**Values of Fermi velocity and density of states near the Fermi level across crystals of space group Pmmn**

Below are calculated Fermi velocity and density of states near the Fermi level for 9 crystals of space group Pmmn. The method throughout is PBEsol, and the code is Quantum ESPRESSO. Unlike the other columns, the mean atomic mass is simply worked out from the formula.

```
crystal,mean Fermi velocity (×10⁵ m/s),DOS within 0.2 eV of the Fermi level (states/eV per atom),mean atomic mass (u)
NiPd,2.32,1.56,82.6
CoNi,2.86,1.04,58.8
CoPd,2.98,1.09,82.7
CoCu,3.27,0.85,61.2
CuPt,3.56,0.80,129.3
PtIr,4.00,1.11,193.7
NaIn,8.01,0.37,68.9
NaMg,8.30,0.44,23.6
NaCd,9.38,0.39,67.7
```

Of all the entries, NiPd has the highest density of states near the Fermi level, at 1.56 states/eV per atom, and NaIn has the lowest, at 0.37 states/eV per atom. On the whole, the Fermi velocity goes down as the density of states near the Fermi level goes up. Expect some exceptions.

An exception to watch for is PtIr. Its density of states near the Fermi level of 1.11 states/eV per atom is above the 1.04 states/eV per atom of CoNi, and still its Fermi velocity (4.00 ×10⁵ m/s) is higher than that of CoNi (2.86 ×10⁵ m/s). The mean density of states near the Fermi level is 0.40 states/eV per atom among the 3 crystals that contain sodium and 1.07 states/eV per atom among the rest.